Calculations with PET-OMat-S in UPET yield the density and volume per atom for 9 crystals of space group Pnma. These values make up the table. The mean atomic mass in the table comes from the chemical formula, not from the calculations.

```
crystal,mean atomic mass (u),density (g/cm³),volume per atom (Å³)
YbH2,58.36,9.41,10.3
Fe2NiB,45.30,7.79,9.7
Fe2P,47.55,7.21,11.0
LaGaO3,51.33,6.95,12.3
YNi,73.80,6.08,20.2
YVO3,37.57,5.35,11.7
SrF2,41.87,4.52,15.4
MgCuP,39.61,4.40,14.9
Sr3AsN,70.36,4.34,26.9
```

The volume per atom mostly falls as the density rises. YNi and MgCuP form an exception. The density of YNi (6.08 g/cm³) is higher than that of MgCuP (4.40 g/cm³). Even so, the volume per atom of YNi (20.2 Å³) is larger than that of MgCuP (14.9 Å³). Of the two crystals, YNi has the larger volume per atom. It is nonetheless the denser one. The reason is the mean atomic mass, which is 73.80 u for YNi and 39.61 u for MgCuP. The heavier atoms more than offset the extra volume. Among these crystals, YbH2 reaches the highest density. The crystal with the lowest density is Sr3AsN. With a density of 4.40 g/cm³, MgCuP is close to Sr3AsN at 4.34 g/cm³. Its volume per atom of 14.9 Å³, however, lies well apart from the 26.9 Å³ of Sr3AsN.